Maximum shift of a host atom and outward shift of the neighbours calculated for point defects in crystals that contain arsenic

Using VASP with PBEsol, we computed the maximum shift of a host atom and outward shift of the neighbours of 9 point defects in crystals that contain arsenic, and the table reports the results.

| crystal | crystal structure | defect | max. shift of a host atom (Å) | mean outward shift of neighbours (Å) |
|---|---|---|---|---|
| In3SbAs2 | P3m1 | As vacancy (site 1 of 2), cell of 23 atoms | 1.2 | -0.35 |
| Al2GaIn2As5 | R3m | As vacancy (next to 3 Al and 1 In), cell of 29 atoms | 0.9 | -0.25 |
| Ga3SbAsP | Imm2 | As vacancy, cell of 29 atoms | 0.6 | -0.24 |
| Ga2InAs3 | Pmm2 | Ga vacancy (site 2 of 3), cell of 23 atoms | 0.5 | -0.34 |
| AlGaInAs3 | Imm2 | Ga vacancy, cell of 29 atoms | 0.4 | -0.28 |
| Fe4SbAs | P4mm | Sb-on-As antisite, cell of 24 atoms | 0.3 | 0.08 |
| Na2Zn2SbAs | P4mm | Sb-on-As antisite, cell of 24 atoms | 0.2 | 0.05 |
| In3SbAsP | Cm | Sb-on-As antisite, cell of 36 atoms | 0.1 | 0.13 |
| Ta2AsP | Imm2 | P-on-As antisite, cell of 36 atoms | 0.0 | -0.05 |

The largest outward shift of the neighbours in the table belongs to the Sb-on-As antisite in In3SbAsP (0.13 Å), and the smallest to the As vacancy in In3SbAs2 (-0.35 Å). The maximum shift of a host atom and the outward shift of the neighbours broadly move in opposite directions: a larger maximum shift of a host atom usually goes with a smaller outward shift of the neighbours.

The As vacancy in Al2GaIn2As5 runs against this trend. Its maximum shift of a host atom is larger than that of the Ga vacancy in Ga2InAs3 (0.9 Å against 0.5 Å), yet its outward shift of the neighbours is larger (-0.25 Å against -0.34 Å). The 4 crystals that contain gallium have a mean outward shift of the neighbours of -0.28 Å, the others one of -0.03 Å.